For 6 crystals that contain sulfur, the table gives the minimum direct gaps as calculated with PBE+D3(BJ) in Quantum ESPRESSO 7.5. Before these calculations, the structures were relaxed with LDA. The mean atomic mass comes from the formula alone, not from the calculations.

```
crystal,structure,mean atomic mass (u),minimum direct gap (eV)
NaBiS2,I4_1/amd,74.0,0.92
CdS,P6_3mc,72.2,1.20
GaInS3,Cm,56.1,1.35
SnS2,I-42d,60.9,1.65
ZnS,P6_3mc,48.7,2.37
GeS2,I-42d,45.6,2.67
```

The largest minimum direct gap belongs to GeS2 (2.67 eV), the smallest minimum direct gap to NaBiS2 (0.92 eV). Crystals with a larger minimum direct gap mostly have a lower mean atomic mass. Compare SnS2 with GaInS3: the minimum direct gap is 1.65 eV and 1.35 eV, so SnS2 has the larger minimum direct gap. The mean atomic mass of SnS2 (60.9 u) is nevertheless higher than that of GaInS3 (56.1 u).